## Band gaps computed for crystals that contain silicon

For 16 crystals that contain silicon, band gaps were calculated with G0W0@r2SCAN using VASP. The results are given below. The crystal structures were relaxed beforehand with r2SCAN. The mean atomic mass follows from the chemical formula and is therefore not an output of the calculations. These results do not establish that all listed crystals can be made, and some of them exist only on paper.

```
crystal              mean atomic mass (u)  band gap (eV)
CdCu2SiS4 (I-42m)                      49            1.8
ZrSi2GeO8 (Pm)                         29            3.6
Si4Ge (C2/m)                           37            1.1
Cu2HgSiSe2S2 (Fmm2)                    72            0.8
SiSn (zinc blende)                     73            1.1
BaSi2 (Pnma)                           64            1.4
Si4Sn (C2/m)                           46            0.7
Si3SnO8 (Cmmm)                         28            6.3
ZrSi4C5 (P3m1)                         26            1.6
Cu2HgSiS4 (I-42m)                      61            1.1
HfSi2GeO8 (Pm)                         36            4.3
Ga2SiSe (I-42d)                        62            1.9
Si4GeC5 (P3m1)                         25            2.6
SiC (wurtzite)                         20            3.3
Li2SiF6 (P321)                         17           13.5
Li4SiGeS6 (P1)                         27            4.7
```

On the whole, mean atomic mass decreases as band gap increases. Entries with a larger band gap mostly show a lower mean atomic mass. BaSi2 and Si4Sn deviate from this tendency. BaSi2 has the larger band gap of the two (1.4 eV against 0.7 eV), yet its mean atomic mass is higher than that of Si4Sn (64 u against 46 u). Of all entries, Li2SiF6 has the largest band gap, 13.5 eV, and Si4Sn the smallest, 0.7 eV.